For this numerical experiment the density and mean nearest-neighbour distance of 11 crystals of space group Pm-3m that contain sulfur were calculated with PET-MAD-S 1.6, using UPET, and the results are collected in the following table. No calculation was needed for the mean atomic mass, which is obtained directly from the chemical formula.

```
crystal,density (g/cm³),mean nearest-neighbour distance (Å),mean atomic mass (u)
CaMg3S4,2.617,2.67,30
S,3.120,2.57,32
Ca3MgS4,2.579,2.80,34
Ge4SeS3,4.701,2.74,58
Ge4TeS3,4.878,2.80,64
CdSn3S4,5.246,2.87,75
Sn4SeS3,5.305,2.94,81
Sn4Se3S,5.765,2.99,93
Lu4SeS3,9.057,2.72,109
Pb4SeS3,7.587,3.02,125
Pb4Te3S,7.774,3.21,155
```

On the whole, the mean atomic mass is higher where the density is higher, even if not every pair of crystals follows this pattern. An exception to the trend appears when CaMg3S4 is compared with Ca3MgS4. The density of CaMg3S4, 2.617 g/cm³, is higher than that of Ca3MgS4, 2.579 g/cm³, and still its mean atomic mass is lower, 30 u against 34 u. The density increases steadily along Ge4SeS3 4.701 g/cm³, Sn4SeS3 5.305 g/cm³, Pb4SeS3 7.587 g/cm³, a series in which one element descends through its group while the rest of the formula is kept. The mean density amounts to 6.483 g/cm³ among the 5 crystals that contain selenium and to 4.369 g/cm³ among the remaining ones. The calculated density reaches its largest value for Lu4SeS3, namely 9.057 g/cm³, and its smallest for Ca3MgS4, namely 2.579 g/cm³.